### Point defects in crystals that contain ruthenium: substitution energy and distance to the site's neighbours

Below are the substitution energy and distance to the site's neighbours of 12 point defects in crystals that contain ruthenium. We calculated them with PBEsol, using VASP 6.6.1.

| crystal | crystal structure | defect | substitution energy (eV) | mean distance to neighbours (Å) |
|---|---|---|---|---|
| RuB2 | Pmmn | C-doped, cell of 24 atoms | 2.0 | 1.6832 |
| VRuCN | P3m1 | W-doped, cell of 32 atoms | 1.4 | 2.0724 |
| IrRuO4 | Cmmm | Cl-doped, −1.5% biaxial strain in the (100) plane, cell of 24 atoms | 3.0 | 2.1904 |
| RuAs2 | Pnnm | Se-doped, cell of 24 atoms | 0.2 | 2.4786 |
| Al4CuRu | R-3m | Ge-doped, cell of 24 atoms | 0.0 | 2.4799 |
| YRu2Si2 | I4/mmm | Sb-doped, cell of 25 atoms | 1.3 | 2.5463 |
| TiNbAl2Ru4 | P4/mmm | Si-doped, cell of 32 atoms | −0.6 | 2.5893 |
| AlRu2Mo | Heusler | W-doped, cell of 32 atoms | −0.1 | 2.6117 |
| NbRu3 | P4/mmm | Cu-doped, −1.6% biaxial strain in the (001) plane, cell of 32 atoms | 0.1 | 2.7045 |
| RuSi | P2_13 | Ga-doped, cell of 32 atoms | 0.9 | 2.7199 |
| RuSb2 | Pnnm | Sn-doped, cell of 24 atoms | 0.5 | 2.8730 |
| RuTe2 | Pa-3 | Bi-doped, cell of 24 atoms | 2.6 | 2.9728 |

The distance to the site's neighbours ranges from 1.6832 Å for C-doped RuB2 to 2.9728 Å for Bi-doped RuTe2. The distance to the site's neighbours says little about the substitution energy here. The two do not follow each other in any clear way. With 2.5463 Å and 2.5893 Å, Sb-doped YRu2Si2 and Si-doped TiNbAl2Ru4 are nearly level in distance to the site's neighbours. In substitution energy they differ clearly: 1.3 eV against −0.6 eV.